## Table of volume per atom and band gap for crystals that contain phosphorus

Below are calculated values of volume per atom and band gap for 9 crystals that contain phosphorus. The calculations used PBE+D3(BJ) in Quantum ESPRESSO.

```
crystal      structure  volume per atom (Å³)  band gap (eV)
AlGaP2N4          Pmm2                11.033           0.00
GaB3P2N2          Pmm2                13.537           0.28
P2O3              Pccn                14.274           2.04
AlGa3B4P4N4      P-6m2                14.622           0.25
InBPN            P-6m2                17.133           0.00
GaBSbP             R3m                19.029           0.68
GaP           wurtzite                20.181           1.38
GaSbP2            P3m1                24.961           0.00
SiPBr             Ima2                26.274           0.97
```

SiPBr has the largest volume per atom in the table, at 26.274 Å³. AlGaP2N4 has the smallest, at 11.033 Å³. In this set, the volume per atom does not follow the band gap in any clear way. Averaged over the 4 crystals that contain nitrogen, the volume per atom is 14.081 Å³. Averaged over all others, it is 20.944 Å³.

Band gaps calculated with PBE+D3(BJ) are usually smaller than measured ones.